### Computed densities of states near the Fermi level of crystals that contain sulfur

For 12 crystals that contain sulfur, we calculated densities of states near the Fermi level with WC as implemented in Quantum ESPRESSO, and the results are collected below. The crystal structures had been relaxed beforehand, using PBEsol. The mean atomic mass in the table is not a calculated result: it follows directly from the chemical formula.

| crystal | DOS within 0.2 eV of the Fermi level (states/eV per atom) | mean atomic mass (u) |
|---|---|---|
| InAgS2 (R-3m) | 0.20 | 71.70 |
| Ti3NiS6 (R-3) | 0.36 | 39.47 |
| Ti3MnS6 (R-3) | 0.43 | 39.09 |
| BaMoSO2 (P4/mmm) | 0.45 | 59.47 |
| In2Ni3S2 (R-3m) | 0.46 | 67.12 |
| CaMoSO2 (P4/mmm) | 0.47 | 40.02 |
| SrMoSO2 (P4/mmm) | 0.50 | 49.53 |
| MoPbSO2 (P4/mmm) | 0.54 | 73.44 |
| TaVS5 (I4mm) | 0.58 | 56.03 |
| Tl2Ni3S2 (R-3m) | 0.61 | 92.71 |
| CdCu3S4 (P3m1) | 0.66 | 53.91 |
| Li2NbOsS6 (R-3) | 0.71 | 48.94 |

Knowing the density of states near the Fermi level of a crystal here tells you little about its mean atomic mass. For the density of states near the Fermi level, the extremes are Li2NbOsS6 (0.71 states/eV per atom) and InAgS2 (0.20 states/eV per atom).